This table covers 15 crystals with the zinc-blende structure. For each crystal it gives the lattice parameter a, bulk modulus and density. The values come from calculations with PET-OMAD-S in UPET 0.3.1.

```
crystal   a (Å)  bulk modulus (GPa)  density (g/cm³)
PtSi     5.3682               132.3              9.6
GaN      4.4991               179.3              6.1
ZnO      4.5523               142.9              5.7
GaSb     6.1100                48.0              5.6
GaAs     5.6639                63.7              5.3
BaO      5.9013                50.0              5.0
CdS      5.8281                60.0              4.8
InP      5.8803                63.4              4.8
ZnS      5.3571                75.8              4.2
TiC      4.6854               163.4              3.9
BN       3.6046               363.7              3.5
ScN      4.8391               142.0              3.5
MgSe     5.9365                44.2              3.3
MgO      4.5801               118.3              2.8
MgS      5.6499                55.8              2.1
```

The bulk modulus ranges from 44.2 GPa for MgSe to 363.7 GPa for BN. The bulk modulus and the lattice parameter a tend to move in opposite directions. There may be exceptions. The tendency does not hold for InP and MgS. The bulk modulus of InP is 63.4 GPa, that of MgS is 55.8 GPa. The lattice parameter a of InP is 5.8803 Å, that of MgS is 5.6499 Å, so it is larger for InP. ScN and MgO are another exception. ScN has the higher bulk modulus, with 142.0 GPa against 118.3 GPa. Yet its lattice parameter a of 4.8391 Å is larger than that of MgO, which is 4.5801 Å. Averaged over the 3 crystals that contain nitrogen, the bulk modulus is 228.3 GPa. Averaged over the others, it is 84.8 GPa.